## Record of band gaps for crystals of space group Pmmn

For 8 crystals of space group Pmmn, the band gaps were calculated with PBE using CP2K. The results are tabulated below. Structures used here came from an earlier relaxation with PBEsol. Mean atomic masses were taken from the formulas, not from the calculations.

| crystal | band gap (eV) | mean atomic mass (u) |
|---|---|---|
| Au3Pd3Ir4 | 0.00 | 168 |
| NiPtGe | 0.00 | 109 |
| RbV2O5 | 0.46 | 33 |
| NiAg2Sn | 0.00 | 98 |
| KV2O5 | 0.45 | 28 |
| TiTa | 0.00 | 114 |
| NaV2O5 | 0.35 | 26 |
| LiV2O5 | 0.22 | 24 |

The series LiV2O5 0.22 eV, NaV2O5 0.35 eV, KV2O5 0.45 eV, RbV2O5 0.46 eV showed the band gap rising at each step down the group. Crystals with a larger band gap mostly had a lower mean atomic mass.

Against this tendency, the mean atomic mass of RbV2O5 (33 u) was higher than that of LiV2O5 (24 u), even though RbV2O5 had the larger band gap (0.46 eV against 0.22 eV). For the 4 crystals that contain vanadium, the mean band gap came to 0.37 eV. For the remaining crystals it came to 0.00 eV.